Ionisation energy, electron affinity and band gap of films with (010) faces

Below are ionisation energy, electron affinity and band gap of 9 films with (010) faces. We calculated them with Quantum ESPRESSO at the HSE06 level. The crystal structures were relaxed beforehand with r2SCAN.

```
crystal,crystal structure,film,ionisation energy (eV),electron affinity (eV),band gap (eV)
La3SiI5(010),P-1,8.7 Å,4.22,3.2,1.00
Sr3P4(010),Fdd2,4.3 Å,3.56,1.6,2.00
Sr2PdO3(010),Immm,4.0 Å,4.26,2.1,2.11
TiSiO4(010),Cmmm,12.6 Å,8.77,6.1,2.62
CaC2(010),C2/c,8.2 Å,6.21,2.8,3.43
NaHS(010),P2_1/m,9.0 Å,6.14,1.9,4.21
YScO3(010),P2_1/m,3.7 Å,6.19,1.4,4.75
TiO2(010),Pbca,4.6 Å,9.25,4.2,5.00
CsCN(010),Amm2,14.4 Å,6.77,0.9,5.87
```

On the whole, the ionisation energy is higher in crystals whose band gap is larger. An example against the trend: YScO3(010) has a band gap of 4.75 eV, TiSiO4(010) one of 2.62 eV. The ionisation energy of YScO3(010) is 6.19 eV, which is lower than 8.77 eV for TiSiO4(010). The largest band gap in the table belongs to CsCN(010), at 5.87 eV. The smallest belongs to La3SiI5(010), at 1.00 eV.